**Ionisation energy and band gap for films that contain indium**

The data set covers 9 films that contain indium. Their ionisation energy and band gap are computed values, from PBE+D3 calculations run in VASP. The calculations use structures previously relaxed with a different method, PBE.

| crystal | crystal structure | film | ionisation energy (eV) | band gap (eV) |
|---|---|---|---|---|
| InCuSe2(110) | I-42d | 8.3 Å | 5.022 | 0.612 |
| Al3InSb2P2(010) | Cm | 10.6 Å | 5.137 | 0.850 |
| CuInS2(110) | I-42d | 5.9 Å | 5.210 | 0.922 |
| AlGaInAs3(010) | – | 10 Å, As at the surface | 4.955 | 0.802 |
| InAlN2(11-20) | P3m1 | 8.3 Å | 5.268 | 0.942 |
| Al5Ga5In5Sb6As9(010) | – | 10 Å, Sb at the surface | 4.350 | 0.274 |
| LiInSe2(010) | Pna2_1 | 8.6 Å | 6.015 | 1.855 |
| GaInSbAs(11-20) | P3m1 | 8.7 Å | 4.851 | 0.886 |
| InSb(110) | zinc blende | 9.4 Å | 4.575 | 0.705 |

- The highest ionisation energy in the table belongs to LiInSe2(010) (6.015 eV), and the lowest to Al5Ga5In5Sb6As9(010) (4.350 eV).
- As a rule, though not without exception, a larger band gap is accompanied by a higher ionisation energy in this set.
- One counter-example is GaInSbAs(11-20), whose band gap of 0.886 eV is larger than the 0.612 eV of InCuSe2(110). Even so, its ionisation energy is lower, at 4.851 eV compared with 5.022 eV.